The band gap, transverse speed of sound and Young's modulus listed here for 9 crystals of space group R-3 that contain selenium are calculated values (PBEsol, the unnamed code).

| crystal | band gap (eV) | transverse speed of sound (km/s) | Young's modulus (GPa) |
|---|---|---|---|
| Mg6TeSeO12 | 2.66 | 4.189 | 186.8 |
| Mg3SeO6 | 2.57 | 4.532 | 206.4 |
| MgHfSe3 | 1.14 | 2.144 | 74.8 |
| TeSeO6 | 1.06 | 4.393 | 256.6 |
| MgTiSe3 | 0.24 | 2.394 | 71.4 |
| MgSnSe3 | 0.15 | 2.020 | 56.7 |
| PdPt3Se8 | 0.00 | 1.904 | 94.7 |
| Pd3PtSe8 | 0.00 | 1.775 | 71.3 |
| MgGeSe3 | 0.00 | 2.071 | 57.5 |

The 3 crystals that contain oxygen have a mean band gap of 2.10 eV, the others one of 0.26 eV. A larger band gap generally goes with a higher transverse speed of sound here, though not in every case. Not every pair fits. Although the band gap of Mg6TeSeO12 is larger than that of Mg3SeO6 (2.66 eV, 2.57 eV), its transverse speed of sound, 4.189 km/s, is lower than the 4.532 km/s of Mg3SeO6.